**Densities of states near the Fermi level of crystals of three elements**

We report the densities of states near the Fermi level of 10 crystals of three elements. The values were obtained from PBEsol calculations in CP2K 2026.2. Before these calculations, the structures were relaxed with r2SCAN, which is a different method. The calculations do not provide the mean atomic mass. It is obtained from the formula of each crystal.

| crystal | mean atomic mass (u) | DOS within 0.2 eV of the Fermi level (states/eV per atom) |
|---|---|---|
| TiCu2Mo (P4mm) | 67.7 | 1.07 |
| NbAl5Ni2 (I4/mmm) | 43.2 | 0.29 |
| TaNiGe (P6_3mc) | 104.1 | 0.47 |
| TaVN2 (P4/mmm) | 65.0 | 0.66 |
| Sc2AsS (R-3m) | 49.2 | 0.38 |
| Ta2Al5Ru (P4/mmm) | 74.7 | 0.52 |
| Ti3Al2Ga (C2/m) | 44.5 | 0.85 |
| SrCu2As2 (I4/mmm) | 72.9 | 0.39 |
| TaRuW (Amm2) | 155.3 | 0.82 |
| Mn2SiGe (P2_1) | 52.6 | 0.58 |

Of all crystals listed, TiCu2Mo has the highest density of states near the Fermi level (1.07 states/eV per atom), while NbAl5Ni2 has the lowest density of states near the Fermi level (0.29 states/eV per atom). The mean atomic mass does not follow the density of states near the Fermi level in any clear way here.